# Calculated maximum shift of a host atom, outward shift of the neighbours and defect formation energy of point defects in crystals that contain nitrogen

Below are 11 point defects in crystals that contain nitrogen. Their maximum shift of a host atom, outward shift of the neighbours and defect formation energy come from calculations with MACE-MPA-0 in MACE 0.3.16.

| crystal | crystal structure | defect | max. shift of a host atom (Å) | mean outward shift of neighbours (Å) | defect formation energy (eV) |
|---|---|---|---|---|---|
| Co3CuN | Pm-3m | N vacancy, cell of 34 atoms | 0.11 | −0.1 | 0.678 |
| Li16Nb2N8O | R-3 | Li vacancy (next to 6 Li, 3 N and 1 O), cell of 26 atoms | 0.27 | −0.1 | 1.551 |
| ScInN2 | P2/m | Sc-on-In antisite (site 1 of 2), cell of 24 atoms | 0.07 | 0.0 | −4.577 |
| Cr2W2CN | P4mm | W vacancy (next to 4 C and 1 N), cell of 23 atoms | 0.14 | 0.0 | 1.769 |
| Ta6CN2 | P-31m | C-on-N antisite, cell of 27 atoms | 0.03 | 0.0 | 0.915 |
| Sc2GaIn2N5 | R3m | N vacancy (site 3 of 5), cell of 29 atoms | 0.13 | 0.0 | 2.136 |
| ZrHf6InN8 | Fm-3m | N vacancy (next to 6 Hf), cell of 31 atoms | 0.03 | 0.0 | 3.017 |
| Sc2InN3 | P-3m1 | N vacancy (next to 6 Sc), +3% biaxial strain in the (0001) plane, cell of 23 atoms | 0.08 | 0.1 | 4.031 |
| Mg2SiGeN4 | I-4 | Mg vacancy (site 2 of 2), cell of 39 atoms | 0.23 | 0.1 | 5.625 |
| ScAlInN3 | P3m1 | Sc vacancy, cell of 23 atoms | 0.12 | 0.1 | 7.211 |
| Zn2SiGeN4 | Pc | Si vacancy, cell of 31 atoms | 0.28 | 0.2 | 10.539 |

- In the table, the defect formation energy ranges from −4.577 eV for the Sc-on-In antisite in ScInN2 to 10.539 eV for the Si vacancy in Zn2SiGeN4. So the Si vacancy in Zn2SiGeN4 has the highest defect formation energy and the Sc-on-In antisite in ScInN2 the lowest defect formation energy.
- In most cases, a larger outward shift of the neighbours goes with a higher defect formation energy. There may be exceptions.
- The Sc-on-In antisite in ScInN2 does not fit the trend when compared with the Li vacancy in Li16Nb2N8O. It has the larger outward shift of the neighbours of the two (0.0 Å and −0.1 Å). However, its defect formation energy is lower (−4.577 eV and 1.551 eV).

The defect energies are for neutral defects. Atoms are exchanged with the pure elements.